The table lists 8 films that contain nitrogen with their mean nearest-neighbour distance and surface energy. We calculate all values with PET-MAD-S 1.6 in UPET.

```json
[
  {"crystal": "Ga2AsN(11-20)", "crystal structure": "R3m", "film": "5.5 Å", "mean nearest-neighbour distance (Å)": 2.04, "surface energy (J/m²)": 0.5},
  {"crystal": "Sr2N(11-20)", "crystal structure": "R-3m", "film": "5.8 Å", "mean nearest-neighbour distance (Å)": 2.37, "surface energy (J/m²)": 0.7},
  {"crystal": "BN(10-10)", "crystal structure": "wurtzite", "film": "11.0 Å", "mean nearest-neighbour distance (Å)": 1.51, "surface energy (J/m²)": 2.2},
  {"crystal": "Ta3CN2(010)", "crystal structure": "Amm2", "film": "18.5 Å", "mean nearest-neighbour distance (Å)": 2.07, "surface energy (J/m²)": 3.1},
  {"crystal": "Ti2N(001)", "crystal structure": "rutile", "film": "7.5 Å", "mean nearest-neighbour distance (Å)": 2.00, "surface energy (J/m²)": 2.9},
  {"crystal": "AlGa2As2N(100)", "crystal structure": "I-4m2", "film": "3.7 Å", "mean nearest-neighbour distance (Å)": 2.14, "surface energy (J/m²)": 0.5},
  {"crystal": "TaNbN2(100)", "crystal structure": "Imm2", "film": "4.4 Å", "mean nearest-neighbour distance (Å)": 2.10, "surface energy (J/m²)": 3.3},
  {"crystal": "AlGa5N6(10-10)", "crystal structure": "P31m", "film": "4.8 Å", "mean nearest-neighbour distance (Å)": 1.86, "surface energy (J/m²)": 2.0}
]
```

Group the crystals. Those that contain gallium (3 of them) average 1.0 J/m² in surface energy. The remaining ones average 2.4 J/m². We find no clear link between the surface energy and the mean nearest-neighbour distance in these crystals.